## Computed density, band gap and net spin moment per atom for crystals of space group C2/m

In GPAW 26.7.0, with r2SCAN, the density, band gap and net spin moment per atom were calculated for 11 crystals of space group C2/m, and the table reports the results. These results do not show whether each crystal can be made. Some are known only on paper.

```
crystal,density (g/cm³),band gap (eV),net moment per atom (μB)
Ca2Mn3O8,4.108,1.960,0.69
Sr2HfRuO6,7.087,0.000,0.20
CsCrCl3,3.404,0.838,0.80
FeCo2Se4,6.715,0.000,0.50
CoH4Cl2O2,2.571,1.607,0.33
MnCo2Se4,6.383,0.000,0.71
Mg2Mn3O8,4.294,1.871,0.69
Ti3WO8,5.872,0.000,0.17
V2Mn2O7,3.906,0.531,0.91
FeCo2Pd,9.232,0.000,1.82
CuH4Cl2O2,2.544,0.922,0.11
```

- Across this set, the net spin moment per atom does not follow the density in any clear way.
- The largest net spin moment per atom in the table belongs to FeCo2Pd (1.82 μB), the smallest to CuH4Cl2O2 (0.11 μB).
- The 7 crystals that contain oxygen have a mean net spin moment per atom of 0.44 μB, the others one of 0.96 μB.